GPAW was used with LDA to calculate the band gaps of the 17 crystals of space group Cmc2_1 tabulated below. Geometry relaxation was done separately with PBEsol, and the resulting structures were used as they stood. Please note that the mean atomic mass is fixed by the formula alone and is not one of the calculated quantities.

\begin{tabular}{lrr}
\hline
crystal & band gap (eV) & mean atomic mass (u) \\
\hline
Ag2GeO3 & 0.0 & 56 \\
NiPt3Si4 & 0.0 & 95 \\
AlIn2As3 & 0.3 & 80 \\
Ba2InSbTe5 & 0.5 & 128 \\
Ag5SbS4 & 0.6 & 79 \\
BaCa2As2 & 0.6 & 73 \\
Ba2InSbSe5 & 0.6 & 101 \\
Sc2AlN3 & 0.7 & 26 \\
MnS & 0.9 & 43 \\
Ba2InSbS5 & 1.0 & 75 \\
Ga3AsP2 & 1.0 & 58 \\
MgGeO2 & 1.8 & 32 \\
Ti2N2O & 2.1 & 28 \\
Ge2N2O & 2.8 & 38 \\
Na2GeO3 & 3.0 & 28 \\
Li2SiO3 & 5.2 & 15 \\
B2O3 & 8.3 & 14 \\
\hline
\end{tabular}

On the whole, band gap and mean atomic mass move in opposite directions: where the band gap is larger, the mean atomic mass tends to be lower. Ba2InSbSe5 and Ag2GeO3 go against this tendency. The band gap of Ba2InSbSe5 is larger (0.6 eV compared with 0.0 eV), but its mean atomic mass, at 101 u, is higher than the 56 u of Ag2GeO3. Ge2N2O is a further exception: its band gap of 2.8 eV is larger than the 0.7 eV of Sc2AlN3, yet its mean atomic mass of 38 u is higher than that of Sc2AlN3 (26 u). For Ba2InSbS5 1.0 eV, Ba2InSbSe5 0.6 eV, Ba2InSbTe5 0.5 eV, the band gap decreases without interruption as the changing element moves down its group. Of the crystals in the table, 7 contain oxygen. Their mean band gap is 3.3 eV, whereas the others average 0.6 eV. Band gaps calculated with LDA are usually smaller than measured ones.